We calculated volume per atom, density and band gap for 16 crystals that contain selenium. The runs used PBE in GPAW. Results are in the table.

| crystal | structure | volume per atom (Å³) | density (g/cm³) | band gap (eV) |
|---|---|---|---|---|
| MnSe | I-4m2 | 24.47 | 4.543 | 1.3 |
| NaLi4Ag3Se4 | P-43m | 21.00 | 4.547 | 0.7 |
| SrMgTeSe | R3m | 28.84 | 4.585 | 1.8 |
| InBSeF4 | F-43m | 14.44 | 4.608 | 0.0 |
| Ga2CdSe4 | I-4 | 27.04 | 4.982 | 1.3 |
| Sc2Ge3Te3Se3 | C2/m | 26.10 | 5.364 | 0.3 |
| GaInCu2Se4 | I-4 | 24.10 | 5.404 | 0.0 |
| Cu2ZnSnSe4 | I-4 | 23.97 | 5.429 | 0.0 |
| Na3Tl2Ag3Se4 | Cm | 27.99 | 5.523 | 1.1 |
| CrAgSeS | R3m | 19.93 | 5.642 | 0.5 |
| GaInSe3 | R32 | 24.43 | 5.730 | 0.0 |
| CuSe2 | Pa-3 | 19.58 | 6.260 | 0.0 |
| ZrHfSe4 | Pc | 23.31 | 6.954 | 0.7 |
| Hg6Te3SeS2 | P31m | 32.46 | 7.373 | 0.0 |
| Hg6Se5S | Cm | 30.20 | 7.470 | 0.0 |
| FeTeSe | Pmn2_1 | 18.96 | 7.659 | 0.2 |

There is no clear trend between the band gap and the volume per atom here.